Below are change in volume per atom, maximum gap near the Fermi level and distance to the site's neighbours of 8 point defects in crystals that contain barium. The values come from HSE06 calculations run in the unnamed plane-wave code.

| crystal | crystal structure | defect | change in volume (%) | max. gap near the Fermi level (eV) | mean distance to neighbours (Å) |
|---|---|---|---|---|---|
| BaZrO3 | cubic perovskite | H-doped, cell of 40 atoms | 0.21 | 4.68 | 2.18 |
| BaTiO3 | R3m | 7.14% Si | 1.03 | 4.08 | 2.03 |
| BaNiO3 | P6_3mc | Pt-doped, cell of 30 atoms | 2.87 | 3.02 | 2.00 |
| BaWO4 | I4_1/a | P-doped, cell of 24 atoms | 5.71 | 1.85 | 2.27 |
| Ba2In2O5 | Ima2 | Zn-doped, cell of 36 atoms | −1.42 | 1.75 | 2.19 |
| Ba2LaNbO6 | C2/m | P-doped, cell of 40 atoms | 3.41 | 1.52 | 2.54 |
| BaYAgTe3 | Cmcm | Sr-doped, cell of 36 atoms | −0.77 | 1.41 | 3.66 |
| BaSi2 | P4_332 | Ga-doped, cell of 24 atoms | 0.75 | 0.25 | 2.51 |

The largest maximum gap near the Fermi level in the table belongs to H-doped BaZrO3 (4.68 eV), the smallest to Ga-doped BaSi2 (0.25 eV). Maximum gap near the Fermi level and distance to the site's neighbours tend to move in opposite directions: where maximum gap near the Fermi level is larger, distance to the site's neighbours is usually smaller. H-doped BaZrO3 and Pt-doped BaNiO3 go against this tendency. H-doped BaZrO3 has the larger maximum gap near the Fermi level (4.68 eV against 3.02 eV), yet its distance to the site's neighbours is larger: 2.18 Å against 2.00 Å.